**Band gaps of crystals of space group R-3**

The table below lists the band gaps of 14 crystals of space group R-3, calculated with LAK in VASP. The crystal structures had been relaxed beforehand with PBEsol, a different method from the one used here. Unlike the other columns, the mean atomic mass is taken from the formula rather than from the calculations.

```
crystal      mean atomic mass (u)  band gap (eV)
NaMo6Se8                     82.0           0.00
MgOsO3                       52.5           0.00
Al10CoW                      42.7           0.00
PtSnBi2O6                    82.8           0.00
CaLa2CrO6                    46.6           0.00
MnSnO3                       44.3           1.02
Ti3SnO8                      32.5           2.25
Na2MoSnO6                    35.7           2.83
SrSnB2O6                     32.4           4.77
La4Zr2HfO12                  58.3           4.82
MgSnB2O6                     26.1           4.88
CaSnB2O6                     27.6           4.89
CaMgC2O6                     18.4           5.90
Al2O3                        20.4           6.92
```

A larger band gap mostly goes together with a lower mean atomic mass in this table. A counterexample is given by La4Zr2HfO12 and Al10CoW. Although La4Zr2HfO12 has the larger band gap (4.82 eV against 0.00 eV), a higher mean atomic mass is obtained for it (58.3 u against 42.7 u). Averaged over the 3 crystals that contain boron, the band gap comes to 4.85 eV, while the other crystals give a mean of 2.16 eV.